## The Young's modulus, elastic constant C44, volume per atom and elastic constant C12 of crystals of four elements

The values in the table below are the Young's modulus, elastic constant C44, volume per atom and elastic constant C12 of 11 crystals of four elements, calculated with PET-OMat-S using UPET 0.3.1.

```
crystal              Young's modulus (GPa)  C44 (GPa)  volume per atom (Å³)  C12 (GPa)
Al3BSbP3 (P3m1)                      90.63      31.93                 20.28      48.13
Ti2MoSiC2 (P-6m2)                   311.35     148.38                 11.97     108.34
LaAl2BiO6 (P4/mmm)                  299.70     143.18                 10.96     127.51
SiGe4SnN8 (R3m)                     370.17     140.73                 10.48     113.09
Al2Ga3InN6 (P31m)                   256.63      91.08                 11.96     107.17
TiTa2CN2 (P-3m1)                    335.24     163.84                 10.58     190.06
NbCrWSi6 (I4mm)                     340.07     167.53                 13.51     133.60
CaAl2GeO6 (Fm-3m)                   136.03      44.06                 10.52     108.48
KMnIrAs2 (I-4m2)                     51.05      18.45                 21.64      20.98
Al4In4Sb5As3 (P3m1)                  58.05      19.87                 30.69      33.30
Mg4TeSeS2 (P-4m2)                    38.85      20.03                 26.59      26.74
```

- No crystal in the table has an elastic constant C44 above that of NbCrWSi6, which is 167.53 GPa, or below that of KMnIrAs2, which is 18.45 GPa.
- The elastic constant C44 and the elastic constant C12 broadly go together here, so that a higher elastic constant C44 usually comes with a higher elastic constant C12.
- An example that does not follow the pattern is Ti2MoSiC2, whose elastic constant C44 of 148.38 GPa exceeds the 140.73 GPa of SiGe4SnN8, while the elastic constant C12 of Ti2MoSiC2 (108.34 GPa) is lower than that of SiGe4SnN8 (113.09 GPa).
- The 3 crystals that contain silicon have a mean elastic constant C44 of 152.21 GPa, while the others average 66.56 GPa.